## Values of ionisation energy, surface energy and electron affinity for films with (11-20) faces

We calculated ionisation energy, surface energy and electron affinity for 8 films with (11-20) faces. The method was PBEsol and the program was VASP 6.6.1. The results are collected in the table below.

```
crystal            crystal structure   film  ionisation energy (eV)  surface energy (J/m²)  electron affinity (eV)
Al4InSb5(11-20)                  R3m  4.4 Å                   5.094                    0.5                     3.8
ScGaInN3(11-20)                 P3m1  9.5 Å                   4.528                    1.9                     4.4
BeO(11-20)                  wurtzite  5.4 Å                   7.361                    1.6                     1.5
RhF3(11-20)                     R-3c  9.8 Å                   6.928                    1.2                     6.9
Hg2PBr(11-20)                    R3m  6.4 Å                   5.684                    0.1                     4.0
MgZn2CdS4(11-20)                P3m1  9.8 Å                   5.993                    0.5                     3.7
NaSnS2(11-20)                   R-3m  7.7 Å                   4.876                    0.2                     3.7
Li4CuAuSb2(11-20)                R3m  9.0 Å                   3.396                    0.5                     3.3
```

The electron affinity is largest for RhF3(11-20) (6.9 eV) and smallest for BeO(11-20) (1.5 eV). Knowing the surface energy of a crystal here tells us little about its electron affinity. The two are not clearly related.